### Calculated lattice parameter a, formation energy and density of crystals of space group P2/m that contain copper

Calculations with LDA in SIESTA have now been completed for 12 crystals of space group P2/m that contain copper, and the table presents the resulting lattice parameter a, formation energy and density. The mean atomic mass is given by the composition and is therefore independent of the calculations reported here.

| crystal | mean atomic mass (u) | a (Å) | formation energy (eV/atom) | density (g/cm³) |
|---|---|---|---|---|
| Co4NiCu2Pt | 77 | 4.26 | 0.115 | 11.6 |
| Co4NiCu2Ir | 77 | 4.28 | 0.155 | 11.7 |
| Co4NiCu2Ru | 65 | 4.30 | 0.196 | 10.1 |
| Co2CuAg3 | 84 | 4.71 | 0.407 | 10.4 |
| Ti3Al2Cu | 44 | 4.80 | -0.308 | 4.9 |
| Al6NiCu4Ru | 48 | 4.84 | -0.261 | 6.1 |
| Al6CoCu4Ru | 48 | 4.85 | -0.224 | 6.1 |
| Al6Cu4IrRu | 59 | 4.94 | -0.275 | 7.2 |
| Cu3PtSn4 | 108 | 5.08 | -0.122 | 9.7 |
| Mg4GaCuO6 | 27 | 5.19 | -2.523 | 4.8 |
| Zn4GaCuO6 | 41 | 5.22 | -1.591 | 7.2 |
| CuWSe4 | 94 | 5.43 | -0.094 | 7.8 |

The formation energy ranges from -2.523 eV/atom for Mg4GaCuO6 to 0.407 eV/atom for Co2CuAg3. The table shows a tendency for formation energy and density to increase together, though not without exceptions. The comparison of Co4NiCu2Ru with Co4NiCu2Pt runs against this tendency. Although the formation energy of Co4NiCu2Ru is higher, at 0.196 eV/atom compared with 0.115 eV/atom, its density of 10.1 g/cm³ is lower than the 11.6 g/cm³ of Co4NiCu2Pt. The tendency is not followed by Co2CuAg3 and Co4NiCu2Ir either. For Co2CuAg3 the formation energy is 0.407 eV/atom and for Co4NiCu2Ir it is 0.155 eV/atom, so that Co2CuAg3 has the higher formation energy. Its density, however, is lower: 10.4 g/cm³ for Co2CuAg3 against 11.7 g/cm³ for Co4NiCu2Ir.